## Crystals of space group P4/mcc: formation energy, volume per atom and density

We calculated formation energy, volume per atom and density for 10 crystals of space group P4/mcc. The method was MACE-MPA-0. The program was MACE 0.3.16. The results are listed below.

| crystal | formation energy (eV/atom) | volume per atom (Å³) | density (g/cm³) |
|---|---|---|---|
| La2AlGaO6 | -3.14 | 11.6 | 6.72 |
| NbO4 | -1.14 | 11.1 | 4.68 |
| Sr2TiRuO6 | -2.61 | 12.4 | 5.61 |
| Sr2HfSnO6 | -2.96 | 13.8 | 6.84 |
| Sr2NbRuO6 | -2.50 | 13.1 | 5.90 |
| TaTe4 | -0.31 | 29.8 | 7.71 |
| Sr2GaSbO6 | -2.35 | 12.8 | 6.02 |
| Sr2HfTaO6 | -3.27 | 13.7 | 7.67 |
| Sr2TiIrO6 | -2.52 | 12.5 | 6.80 |
| Sr2ZrTiO6 | -3.32 | 13.3 | 5.11 |

Crystals with a higher density mostly have a larger volume per atom as well. La2AlGaO6 and Sr2ZrTiO6 run against this tendency. The density of La2AlGaO6 is higher, at 6.72 g/cm³ against 5.11 g/cm³. Yet its volume per atom is smaller, at 11.6 Å³ against 13.3 Å³. The relation used here is simple. Density equals mean atomic mass over volume per atom. For u and Å³, the conversion factor to g/cm³ is 1.6605. The volume per atom ranges from 11.1 Å³ for NbO4 to 29.8 Å³ for TaTe4.